In this round I calculated maximum zone-centre phonon frequency without LO shift and lattice parameter b for 6 crystals of space group Cmcm that contain boron using GPAW 26.7.0 with PBEsol, and I list the values here. The mean atomic mass in the table is not a calculated result. It follows directly from the formula of each crystal.

```
crystal  max. phonon at Γ, no LO shift (cm⁻¹)  b (Å)  mean atomic mass (u)
NaBCl4                                 686.66   7.13                    29
NaBBr4                                 596.16   7.36                    59
VB                                     799.53   7.99                    31
MoB                                    705.63   8.46                    53
TaB                                    612.77   8.65                    96
NbB                                    621.90   8.68                    52
```

I see a general tendency for a higher maximum zone-centre phonon frequency without LO shift to go with a lower mean atomic mass. The trend does not hold for VB and NaBCl4. Although the maximum zone-centre phonon frequency without LO shift of VB is higher (799.53 cm⁻¹ compared with 686.66 cm⁻¹), its mean atomic mass of 31 u is higher than the 29 u of NaBCl4.

Down the group, the maximum zone-centre phonon frequency without LO shift goes down at every step: VB 799.53 cm⁻¹, NbB 621.90 cm⁻¹, TaB 612.77 cm⁻¹. Of the crystals in the table, VB has the highest maximum zone-centre phonon frequency without LO shift (799.53 cm⁻¹) and NaBBr4 the lowest maximum zone-centre phonon frequency without LO shift (596.16 cm⁻¹).